### Reading a table of films that contain chlorine: ionisation energy, band gap and electron affinity

The ionisation energy, band gap and electron affinity of 12 films that contain chlorine appear in the table that follows. They come from calculations with PBE, carried out in GPAW 26.7.0. Before these calculations were made, each structure was relaxed using PBEsol.

```
crystal             crystal structure                     film  ionisation energy (eV)  band gap (eV)  electron affinity (eV)
Li2BrCl(11-20)                   P3m1                   12.0 Å                   7.182            5.3                   1.862
SrCl2(010)                       Pnnm                    6.6 Å                   7.533            5.2                   2.381
NaLiCl2(11-20)                   R-3m                   11.3 Å                   6.445            4.8                   1.682
Cs2HfCl6(110)                   Fm-3m                   10.9 Å                   7.139            4.1                   3.042
Li2AgCl3(010)                    Immm                    7.9 Å                   5.539            3.0                   2.539
Zn2NCl(100)                    Pna2_1                    9.1 Å                   5.691            1.9                   3.841
NaAgCl2(110)                   P4/mmm                   11.0 Å                   5.025            1.5                   3.540
Ca2SbCl(11-20)                   P3m1                    4.6 Å                   4.140            1.5                   2.674
Al2Ga2SbP2Cl3(100)                  –  10 Å, Sb at the surface                   5.053            1.4                   3.702
Al2Ga2P3Cl3(100)                    –   10 Å, P at the surface                   5.507            1.3                   4.168
CuCl(110)                 zinc blende                    9.4 Å                   4.629            1.1                   3.567
AgCl(110)                   rock salt                    9.6 Å                   5.386            0.9                   4.510
```

Of all the crystals listed, AgCl(110) has the largest electron affinity (4.510 eV) and NaLiCl2(11-20) the smallest (1.682 eV). Crystals with a larger band gap tend, on the whole, to have a smaller electron affinity.

Compare Zn2NCl(100) with CuCl(110). The band gap of Zn2NCl(100) is larger (1.9 eV against 1.1 eV), while its electron affinity is larger (3.841 eV against 3.567 eV). The 3 crystals that contain lithium have a mean electron affinity of 2.028 eV, while the others average 3.492 eV.